# Maximum atomic spin moment and density of states near the Fermi level of films with (001) faces from calculation

Using the unnamed code with r2SCAN, the maximum atomic spin moment and density of states near the Fermi level were calculated for 12 films with (001) faces, and the table below presents them side by side. The structures used here were not relaxed with the same method but had been relaxed beforehand with PBEsol.

```
crystal         crystal structure                     film  max. spin moment of an atom (μB)  DOS within 0.2 eV of the Fermi level (states/eV per atom)
Mn3Te2Se4(001)                  –   9 Å, Te at the surface                               3.8                                                        0.3
MnReGe2(001)                 P2_1                    9.6 Å                               3.2                                                        0.5
Fe2Si(001)                 I4/mmm                    8.8 Å                               2.6                                                        0.8
FeMoSi2(001)                 P2_1                   14.0 Å                               2.1                                                        0.5
Co(001)                       fcc                   13.9 Å                               2.0                                                        0.7
Fe2MoB4(001)                    –  12 Å, Fe at the surface                               2.0                                                        0.4
CoCu(001)                    P2/m                   18.2 Å                               1.9                                                        0.5
NbVSe4(001)                P2_1/c                    8.6 Å                               1.5                                                        0.4
AlCo(001)                    C2/m                   15.5 Å                               1.4                                                        0.6
NiPt3(001)                   C2/c                    6.6 Å                               1.3                                                        1.1
Ni2Pt(001)                   Immm                   11.6 Å                               1.1                                                        1.2
Ti3O5(001)                   Cmcm                   14.9 Å                               0.4                                                        0.3
```

In this table, the density of states near the Fermi level and the maximum atomic spin moment show no clear relation to each other.